Using Quantum ESPRESSO 7.5 and PBE, we calculated the lattice parameter a, formation energy and density for 9 crystals of space group I4_1/a, and the table shows the results.

\begin{tabular}{lrrr}
\hline
crystal & a (Å) & formation energy (eV/atom) & density (g/cm³) \\
\hline
LuVO4 & 4.973 & -3.0113 & 7.08 \\
CaWO4 & 5.304 & -2.6414 & 5.91 \\
HfSnO4 & 5.113 & -2.4414 & 8.60 \\
YMn2O4 & 5.717 & -2.3236 & 5.47 \\
TaBiO4 & 5.373 & -2.1762 & 9.11 \\
MgCu2O4 & 5.443 & -1.0976 & 5.12 \\
RbIO4 & 6.068 & -0.7101 & 3.70 \\
KIO4 & 5.870 & -0.7083 & 3.41 \\
NaIO4 & 5.449 & -0.6298 & 3.90 \\
\hline
\end{tabular}

Of all the crystals here, TaBiO4 has the highest density (9.11 g/cm³) and KIO4 the lowest (3.41 g/cm³). The density generally moves against the lattice parameter a. Crystals with a larger lattice parameter a mostly show a lower density, even if not all of them do.

TaBiO4 and LuVO4 go against this trend. TaBiO4 has the larger lattice parameter a (5.373 Å against 4.973 Å), yet its density is higher, at 9.11 g/cm³ against 7.08 g/cm³. In NaIO4 3.90 g/cm³, KIO4 3.41 g/cm³, RbIO4 3.70 g/cm³, only one element changes as it moves down its group, and the density does not follow a single trend. Among the 3 crystals that contain iodine, the mean density is 3.67 g/cm³. The remaining crystals average 6.88 g/cm³.